Calculations with PET-OMat-S+D3(BJ) in UPET give the mean nearest-neighbour distance and density shown here. The set holds 17 crystals of space group Cm that contain tellurium. Unlike the other values, the mean atomic mass is not computed. It is read off the formula.

```
crystal	mean nearest-neighbour distance (Å)	mean atomic mass (u)	density (g/cm³)
AlGa3Te2Se2	2.5103	81.2	5.0
Ga4TeSe3	2.4877	80.4	5.2
MnZnTe2	2.6554	93.9	5.3
MnCdTe2	2.7271	105.6	5.4
Zn4TeSe3	2.4760	78.3	5.4
Ga3In3Te4Se2	2.6330	101.8	5.4
Cd5PbTeSe3S2	2.6246	99.8	5.5
Cd4Te3Se	2.7416	113.9	5.7
Mo2TeS3	2.4492	69.3	6.0
ScBi2SbTe3S3	2.7496	106.4	6.3
MnHgTe2	2.7203	127.7	6.5
Sc2Bi2Te3Se3	2.8037	112.8	6.6
Bi3Sb3Te5Se4	2.9419	129.7	7.0
BiAs3Te3	2.8519	116.6	7.2
GeSnBi4Te8	3.0186	146.3	7.5
Bi3SbTe5Se	3.0018	146.6	7.5
Bi5SbTe9	3.0785	154.3	7.6
```

Mean nearest-neighbour distance and mean atomic mass tend to move together. Where the mean nearest-neighbour distance is larger, the mean atomic mass is mostly higher. One exception is ScBi2SbTe3S3 compared with MnHgTe2. The mean nearest-neighbour distance of ScBi2SbTe3S3 is larger (2.7496 Å against 2.7203 Å). Its mean atomic mass, 106.4 u, is still lower than the 127.7 u of MnHgTe2. At the top of the range is Bi5SbTe9, with the largest mean nearest-neighbour distance: 3.0785 Å. At the bottom is Mo2TeS3, with 2.4492 Å. Replace one element by the next one down its group: MnZnTe2 2.6554 Å, MnCdTe2 2.7271 Å, MnHgTe2 2.7203 Å. The mean nearest-neighbour distance follows no single direction.